### Maximum zone-centre phonon frequency without LO shift and shear modulus in crystals of space group I-4m2, calculated values

The table holds 20 crystals of space group I-4m2. It lists their maximum zone-centre phonon frequency without LO shift and shear modulus. The unnamed code was used to compute these with PBEsol.

```
crystal     max. phonon at Γ, no LO shift (cm⁻¹)  shear modulus (GPa)
VWC                                        847.1                  141
TiMoC                                      771.4                  103
AlGa2In2N5                                 698.0                   80
Ta2Mo2CN                                   684.0                  158
Ti4CN2                                     676.4                  127
Hf2NbAlN4                                  657.7                  171
ZrHfTi2N4                                  577.7                  173
ZrHfSi2S8                                  576.3                   44
Zr2HfNbN4                                  542.9                  162
AlGa4P5                                    454.9                   51
Al2CuAsSe2                                 396.1                   32
CaCoNiSi2                                  378.3                   64
TiNbAl2                                    354.5                   68
MgHg4S5                                    342.7                   16
BaMgAl3                                    322.4                   36
In2CuAsS2                                  302.5                   25
MgHg4Se5                                   280.4                   14
CaCoNiGe2                                  279.6                   53
Cd5TeSe2S2                                 263.4                   16
BaMgGa3                                    233.8                   33
```

Of all crystals here, VWC has the highest maximum zone-centre phonon frequency without LO shift. Its value is 847.1 cm⁻¹. The lowest maximum zone-centre phonon frequency without LO shift is that of BaMgGa3, at 233.8 cm⁻¹. The maximum zone-centre phonon frequency without LO shift mostly grows with the shear modulus. A few crystals may break this pattern. An exception: ZrHfTi2N4 has a shear modulus of 173 GPa, above the 103 GPa of TiMoC. Its maximum zone-centre phonon frequency without LO shift, 577.7 cm⁻¹, is lower than the 771.4 cm⁻¹ of TiMoC.